**Point defects in crystals that contain hydrogen: maximum atomic spin moment, maximum gap near the Fermi level and outward shift of the neighbours**

The table lists the maximum atomic spin moment, maximum gap near the Fermi level and outward shift of the neighbours of 8 point defects in crystals that contain hydrogen, calculated with r2SCAN in VASP.

| crystal | crystal structure | defect | max. spin moment of an atom (μB) | max. gap near the Fermi level (eV) | mean outward shift of neighbours (Å) |
|---|---|---|---|---|---|
| NaLiSiH6 | F-43m | H vacancy, cell of 35 atoms | 0.11 | 1.1 | -0.07 |
| SrHBr | P4/nmm | H vacancy, cell of 23 atoms | 0.05 | 2.7 | 0.03 |
| AgHF2 | R-3m | H vacancy, cell of 31 atoms | 0.12 | 1.8 | 0.48 |
| MgH2 | Pbcn | H vacancy, cell of 23 atoms | 0.04 | 2.0 | 0.01 |
| Mg2FeH6 | Fm-3m | Fe vacancy, cell of 35 atoms | 0.13 | 0.6 | -0.14 |
| CaMg3H8 | Immm | H vacancy (next to 1 Ca, 1 H and 2 Mg), cell of 23 atoms | 0.07 | 2.2 | 0.02 |
| CsKHCl | P4mm | H vacancy, cell of 31 atoms | 0.02 | 2.2 | 0.67 |
| Sr2FeH6 | Fm-3m | Fe vacancy, cell of 35 atoms | 0.77 | 1.1 | 0.41 |

The maximum atomic spin moment and the maximum gap near the Fermi level tend to change in opposite directions: crystals with a larger maximum atomic spin moment mostly have a smaller maximum gap near the Fermi level. This does not hold for the H vacancy in SrHBr and the H vacancy in CsKHCl: the H vacancy in SrHBr has the larger maximum atomic spin moment of the two, 0.05 μB compared with 0.02 μB, while its maximum gap near the Fermi level of 2.7 eV is larger than the 2.2 eV of the H vacancy in CsKHCl. The largest maximum gap near the Fermi level in the table is that of the H vacancy in SrHBr, 2.7 eV, and the smallest is that of the Fe vacancy in Mg2FeH6, 0.6 eV.